## Worked example: the volume per atom and minimum direct gap of crystals that contain sodium

We begin with a table of 14 crystals that contain sodium. It shows the volume per atom and minimum direct gap of each crystal, calculated in VASP with r2SCAN+D4.

| crystal | volume per atom (Å³) | minimum direct gap (eV) |
|---|---|---|
| NaHF2 (R-3m) | 11.407 | 8.0 |
| NaHO (R3m) | 9.615 | 4.4 |
| NaHO (Pbcm) | 9.293 | 4.4 |
| NaHO (P4/nmm) | 10.060 | 4.3 |
| NaHO (P2_1/m) | 10.172 | 3.8 |
| NaHO (Cmcm) | 10.191 | 3.8 |
| BaNaLaTeO6 (F-43m) | 13.513 | 3.7 |
| Na3TeF (Pm-3m) | 20.060 | 3.4 |
| Na2S (antifluorite) | 22.613 | 3.2 |
| NaCdCO3F (P-6m2) | 13.012 | 2.9 |
| Na2Se (antifluorite) | 25.761 | 2.7 |
| NaInSe2 (R-3m) | 23.700 | 1.8 |
| NaAuC2N2 (R-3) | 16.806 | 1.6 |
| NaInBr4 (P3m1) | 27.551 | 0.2 |

Among these crystals, the volume per atom is largest for NaInBr4 and smallest for NaHO (Pbcm), with values of 27.551 Å³ and 9.293 Å³ respectively. When we compare volume per atom and minimum direct gap, we find that they tend to move in opposite directions: a larger volume per atom mostly goes with a smaller minimum direct gap. The trend does not hold for NaHF2 and NaHO (P4/nmm). Although the volume per atom of NaHF2 is larger (11.407 Å³ compared with 10.060 Å³), its minimum direct gap of 8.0 eV is larger than the 4.3 eV of NaHO (P4/nmm). If we separate the 7 crystals that contain oxygen from the rest, we find an average volume per atom of 10.837 Å³ for this group and 21.128 Å³ for the remaining crystals.